Here are 8 crystals of space group P6/mmm with their volume per atom and density. Every value was computed with PBE, and the runs were done in VASP 6.6.1.

```
crystal	volume per atom (Å³)	density (g/cm³)
Rb3Ru	42.52	3.5
Zr3SeS2	30.70	3.8
NaIn2	27.19	5.1
LaAl2Cl	27.05	3.5
LiSb2	26.04	5.3
Ta2Al3	24.92	5.9
Zr3S2	20.96	5.4
Ru3B2	12.00	9.0
```

There is a general tendency for a larger volume per atom to come with a lower density, with some exceptions. Not every crystal fits, though. Zr3SeS2 has a volume per atom of 30.70 Å³ against 27.05 Å³ for LaAl2Cl, but its density, at 3.8 g/cm³, is higher than the 3.5 g/cm³ of LaAl2Cl. For Zr3SeS2 the volume per atom is larger than for LaAl2Cl, yet the density is higher. Heavier atoms explain this: 69 u on average for Zr3SeS2 against 57 u for LaAl2Cl. Among these crystals, Rb3Ru has the largest volume per atom, at 42.52 Å³, while Ru3B2 has the smallest volume per atom, at 12.00 Å³.

Keep in mind that PBE usually overestimates volumes slightly, and the densities are then slightly too low.